Computed volume per atom, Fermi velocity and density across crystals that contain zirconium

This entry collects 8 crystals that contain zirconium. For each one, the volume per atom, Fermi velocity and density were calculated with r2SCAN, and the runs were done in GPAW 26.7.0.

```
crystal   structure  volume per atom (Å³)  mean Fermi velocity (×10⁵ m/s)  density (g/cm³)
ZrTaGe2      P4/mmm                 19.01                             4.9             9.12
ZrTaSi2      P4/mmm                 18.15                             5.0             7.51
ZrZn3    Cu3Au type                 16.43                             4.6             7.26
ZrMoSiC         R3m                 14.52                             3.0             6.50
ZrAlNi2     Heusler                 14.07                             3.7             6.95
ZrTaC2       P4/mmm                 11.97                             7.9            10.27
ZrNbCN       P4/mmm                 11.74                             8.2             7.43
ZrVCN           R3m                 10.66                             4.1             6.55
```

As a rough rule in this set, the higher the Fermi velocity, the higher the density, with some pairs breaking the pattern. The trend does not hold for ZrNbCN compared with ZrTaGe2. Although ZrNbCN has the higher Fermi velocity, 8.2 ×10⁵ m/s against 4.9 ×10⁵ m/s, its density of 7.43 g/cm³ is lower than the 9.12 g/cm³ of ZrTaGe2. Of all entries, ZrNbCN has the highest Fermi velocity (8.2 ×10⁵ m/s) and ZrMoSiC has the lowest Fermi velocity (3.0 ×10⁵ m/s). The series ZrTaC2 7.9 ×10⁵ m/s, ZrTaSi2 5.0 ×10⁵ m/s, ZrTaGe2 4.9 ×10⁵ m/s replaces one element by the next one down its group each time. The Fermi velocity decreases at each step.